Calculated band gap, electron affinity and ionisation energy of films with (001) faces

Using r2SCAN in VASP, we obtained the band gap, electron affinity and ionisation energy of 7 films with (001) faces. The table shows them. Structural relaxation was done separately, with PBEsol.

| crystal | crystal structure | film | band gap (eV) | electron affinity (eV) | ionisation energy (eV) |
|---|---|---|---|---|---|
| AlHO2(001) | Pa-3 | 11.9 Å | 5.014 | 2.29 | 7.3 |
| TaNO(001) | P2_1/c | 7.7 Å | 2.195 | 4.98 | 7.2 |
| Na4SnS4(001) | P-42_1c | 13.9 Å | 2.594 | 3.59 | 6.2 |
| Hf2Sn3O10(001) | – | 8 Å, Hf at the surface | 2.297 | 3.06 | 5.4 |
| CaS(001) | rock salt | 8.5 Å | 2.929 | 2.10 | 5.0 |
| CaTe(001) | rock salt | 12.6 Å | 2.063 | 2.82 | 4.9 |
| Mg6SiGe2(001) | Immm | 13.5 Å | 0.621 | 3.41 | 4.0 |

The band gap is largest for AlHO2(001), at 5.014 eV, and smallest for Mg6SiGe2(001), at 0.621 eV. Band gap and ionisation energy mostly rise together. A larger band gap usually comes with a higher ionisation energy.

Compare CaS(001) with TaNO(001). The band gap of CaS(001) is larger, at 2.929 eV against 2.195 eV. But its ionisation energy is lower, at 5.0 eV against 7.2 eV. The mean band gap is 3.169 eV among the 3 crystals that contain oxygen and 2.052 eV among the remaining ones.